What follows is a table of 11 crystals that contain fluorine together with their minimum direct gaps. The values are not measured but calculated, using PBE+D3(BJ) as implemented in VASP. Before these calculations were made, the structures had been relaxed with a different method, PBE. The mean atomic mass in the table is not a result of the calculations but follows directly from the chemical formula.

\begin{tabular}{lrrr}
\hline
crystal & structure & minimum direct gap (eV) & mean atomic mass (u) \\
\hline
LiAgF2 & Pmn2\_1 & 1.661 & 38.2 \\
Sr2ClF3 & R3m & 5.846 & 44.6 \\
Ba2Cd2BiAsF2 & P4mm & 0.482 & 102.7 \\
InF3 & R-3c & 3.984 & 43.0 \\
CaF2 & Pnma & 7.446 & 26.0 \\
CaF2 & rutile & 6.742 & 26.0 \\
CaF2 & fluorite & 7.362 & 26.0 \\
SrMgF4 & Cmc2\_1 & 6.745 & 31.3 \\
KF & rock salt & 5.967 & 29.0 \\
BaCaF4 & R-3m & 6.528 & 42.2 \\
CaF2 & Pmc2\_1 & 6.646 & 26.0 \\
\hline
\end{tabular}

The minimum direct gap broadly moves against the mean atomic mass, so that crystals whose mean atomic mass is higher tend to have a minimum direct gap that is smaller. Compare Sr2ClF3 and LiAgF2. Although the mean atomic mass of Sr2ClF3 is higher (44.6 u against 38.2 u), its minimum direct gap (5.846 eV) is larger than the 1.661 eV of LiAgF2. Among these crystals the minimum direct gap is largest for CaF2 (Pnma), at 7.446 eV, and smallest for Ba2Cd2BiAsF2, at 0.482 eV.